Crystals of space group I4_1/amd: band gaps

The table lists the band gaps of 6 crystals of space group I4_1/amd, calculated with optB86b-vdW in VASP. Structural relaxation was done beforehand with r2SCAN, a different method from that of the calculations themselves. Unlike the other columns, the mean atomic mass is not calculated but taken from the formula of each crystal.

| crystal | band gap (eV) | mean atomic mass (u) |
|---|---|---|
| HfSnO4 | 2.53 | 60.20 |
| BaCu2O2 | 1.45 | 59.28 |
| SrCu2O2 | 1.93 | 49.34 |
| HfTiO4 | 3.54 | 48.39 |
| HfSiO4 | 5.43 | 45.10 |
| TiNbN2 | 0.00 | 42.20 |

Of the crystals in the table, HfSiO4 has the largest band gap at 5.43 eV, and TiNbN2 has the smallest, at 0.00 eV. The mean atomic mass does not follow the band gap in any clear way for these crystals.